## Table of volumes per atom for crystals of space group P1

The following table covers 11 crystals of space group P1 and gives their volumes per atom as calculated with PET-OMAD-S in UPET 0.3.1. The calculations do not produce the mean atomic mass. The formula determines it.

```
crystal,mean atomic mass (u),volume per atom (Å³)
Cs8Mg4SbAs3I4,100.73,42.767
Zn4Cd6Te3SeS6,79.51,25.114
AlGaInAs3,72.72,24.497
CdGeAsP,72.73,24.164
Zn3Hg3Se2S4,90.34,23.083
In4B2As3P3,66.55,21.172
Si22GeSn,33.72,20.617
Mg2AsP7,34.04,19.721
Al4Co2CuPt,60.55,12.723
Sr3CaZn2W2O12,49.67,12.211
Mg4SiGe2SnN8,31.33,12.006
```

Crystals with a higher mean atomic mass mostly have a larger volume per atom as well. One exception is Zn3Hg3Se2S4 compared with AlGaInAs3. Its mean atomic mass is higher (90.34 u against 72.72 u), while its volume per atom is smaller (23.083 Å³ against 24.497 Å³). The mean volume per atom is 26.464 Å³ over the 5 crystals that contain arsenic and 17.626 Å³ over the others. Cs8Mg4SbAs3I4 has the largest volume per atom in the table, at 42.767 Å³, and Mg4SiGe2SnN8 the smallest, at 12.006 Å³.